Table of densities of states near the Fermi level for crystals of space group Imm2

Using VASP with LAK, I obtained the densities of states near the Fermi level of 14 crystals of space group Imm2, listed in the table below. I took the geometries from a prior relaxation with r2SCAN. I derived the mean atomic mass from the chemical formula, not from the calculations.

| crystal | mean atomic mass (u) | DOS within 0.2 eV of the Fermi level (states/eV per atom) |
|---|---|---|
| B5As2N3 | 24.59 | 0.02 |
| NaTi2O4 | 26.10 | 0.17 |
| Si5GeC4 | 26.11 | 0.07 |
| Ti2SeS | 51.69 | 0.16 |
| Hf2Ti3C2N3 | 56.66 | 0.32 |
| SrCaTa2O6 | 58.56 | 0.28 |
| TiNb3N2 | 59.10 | 0.65 |
| TiMo3N2 | 60.62 | 0.34 |
| HfTaSnO6 | 63.79 | 0.12 |
| Al3Sb2As4P | 65.51 | 0.33 |
| Zr2SeS | 73.37 | 0.07 |
| Hf2GeC | 110.41 | 0.65 |
| Hf2SeS | 117.00 | 0.06 |
| SiGe5Pb4 | 122.00 | 0.13 |

For the series Ti2SeS 0.16 states/eV per atom, Zr2SeS 0.07 states/eV per atom, Hf2SeS 0.06 states/eV per atom, in which a single element moves down its group, I find a density of states near the Fermi level that decreases at each step. The density of states near the Fermi level and the mean atomic mass do not appear to be related in any clear way here.